## Densities of states near the Fermi level of crystals that contain niobium: calculated values

This table holds calculated densities of states near the Fermi level for 8 crystals that contain niobium. The calculations used PBEsol and were run in FLEUR MaX-R8.1. Before these calculations, I relaxed the crystal structures with r2SCAN. The mean atomic mass in the table is not a result of the calculations. It follows from the formula of each crystal.

| crystal | structure | DOS within 0.2 eV of the Fermi level (states/eV per atom) | mean atomic mass (u) |
|---|---|---|---|
| NbW | Amm2 | 0.64 | 138.37 |
| Nb2W3 | Fmmm | 0.51 | 147.47 |
| Nb2W2Mo | Cm | 0.51 | 129.89 |
| NbGe | P2_13 | 0.48 | 82.77 |
| NbAl5Pt2 | I4/mmm | 0.41 | 77.25 |
| NbAl3Ni2 | P4/mmm | 0.41 | 48.54 |
| Ta2Nb3N5 | C2/m | 0.40 | 71.07 |
| Ti2NbGe6 | C222 | 0.34 | 69.38 |

Of the crystals in the table, NbW has the highest density of states near the Fermi level, at 0.64 states/eV per atom, and Ti2NbGe6 has the lowest density of states near the Fermi level, at 0.34 states/eV per atom. The mean atomic mass and the density of states near the Fermi level tend to move together in this set: crystals with a higher mean atomic mass usually have a higher density of states near the Fermi level.

The tendency does not hold for Ta2Nb3N5 and NbAl3Ni2. With 71.07 u against 48.54 u, Ta2Nb3N5 has the higher mean atomic mass, but its density of states near the Fermi level, 0.40 states/eV per atom, is lower than that of NbAl3Ni2, 0.41 states/eV per atom. I split the table into the 3 crystals that contain tungsten and the others. The mean density of states near the Fermi level is 0.55 states/eV per atom in the first group and 0.41 states/eV per atom in the second.